### Mean nearest-neighbour distance, lattice parameter c and formation energy across crystals of space group P-1 that contain nitrogen

Below you'll find 10 crystals of space group P-1 that contain nitrogen with their mean nearest-neighbour distance, lattice parameter c and formation energy. These are calculated values. The method was HSE06+D3(BJ), run in the unnamed code. Unlike the other columns, the mean atomic mass is fixed by the formula.

```
crystal	mean nearest-neighbour distance (Å)	mean atomic mass (u)	c (Å)	formation energy (eV/atom)
HgH4C3I2N	1.55	46.2	10.815	-0.2378
Te3C4N5	1.53	41.7	10.117	0.6378
HgH4C3Br2N	1.51	37.7	10.294	-0.2673
HgH4C3NCl2	1.47	29.6	9.969	-0.2869
Se3C4N5	1.47	29.6	10.141	0.5390
C8NCl4	1.45	19.4	11.517	0.1312
HgH4C3NF2	1.43	26.6	8.575	-0.4693
C4S3N5	1.42	17.9	9.994	0.3475
H3Se2C4NO	1.32	21.7	10.594	-0.0577
H3C4S2NO	1.29	13.2	10.671	-0.1790
```

Crystals with a higher mean atomic mass mostly have a larger mean nearest-neighbour distance as well. It is a tendency, not a strict rule. HgH4C3NF2 is one case that doesn't fit. Its mean atomic mass of 26.6 u is higher than the 19.4 u of C8NCl4. Its mean nearest-neighbour distance of 1.43 Å is smaller than the 1.45 Å of C8NCl4. The mean nearest-neighbour distance of HgH4C3I2N is the largest here, 1.55 Å. The mean nearest-neighbour distance of H3C4S2NO is the smallest, 1.29 Å.